This table covers 13 crystals of four elements. The columns give volume per atom and density, calculated with LDA in Quantum ESPRESSO 7.5.

```
crystal	volume per atom (Å³)	density (g/cm³)
HfRu2MoN2 (P4mm)	12.101	11.541
Ga6AsP2N3 (P31m)	15.432	5.356
Al4InSbAs4 (Imm2)	24.459	4.374
Y2ScAlN4 (Cmmm)	12.134	5.231
LiCdAu2Pt4 (Pmmm)	15.193	17.674
Cs2YAgF6 (P4/mmm)	18.354	5.216
Cd4SnSeS4 (I-4m2)	25.889	4.975
KLi4TaO5 (P-1)	10.191	4.856
CaCdAsBr (P-6m2)	28.488	4.478
AlGa2Cu3O6 (C2/m)	10.251	6.116
TaNbB2O8 (I-4m2)	8.650	6.775
AlCd2AgS4 (I-42m)	21.907	4.623
ZrTiMo2N4 (Pmm2)	9.933	8.088
```

LiCdAu2Pt4 has the highest density in the table, 17.674 g/cm³. The lowest density belongs to Al4InSbAs4, with 4.374 g/cm³. Crystals with a larger volume per atom mostly have a lower density.

Ga6AsP2N3 and KLi4TaO5 break the trend. The volume per atom is larger for Ga6AsP2N3 (15.432 Å³) than for KLi4TaO5 (10.191 Å³). The density is higher for Ga6AsP2N3 (5.356 g/cm³) than for KLi4TaO5 (4.856 g/cm³). Why is Ga6AsP2N3 denser than KLi4TaO5, with a larger volume per atom? Its mean atomic mass is higher, 49.8 u against 29.8 u. Since density is mean atomic mass over volume per atom, this fully explains it. LiCdAu2Pt4 and AlGa2Cu3O6 likewise do not follow the tendency. For LiCdAu2Pt4, the volume per atom is 15.193 Å³. For AlGa2Cu3O6, it is 10.251 Å³. The density is 17.674 g/cm³ for LiCdAu2Pt4 and 6.116 g/cm³ for AlGa2Cu3O6. So LiCdAu2Pt4 has the larger volume per atom, but its density is higher. Density is mean atomic mass divided by volume per atom. For LiCdAu2Pt4 the volume per atom is larger than for AlGa2Cu3O6. But the mean atomic mass is 161.7 u against 37.8 u. The heavier atoms make LiCdAu2Pt4 the denser crystal.

The volumes here come from LDA. They are usually slightly smaller than measured, and the densities slightly higher.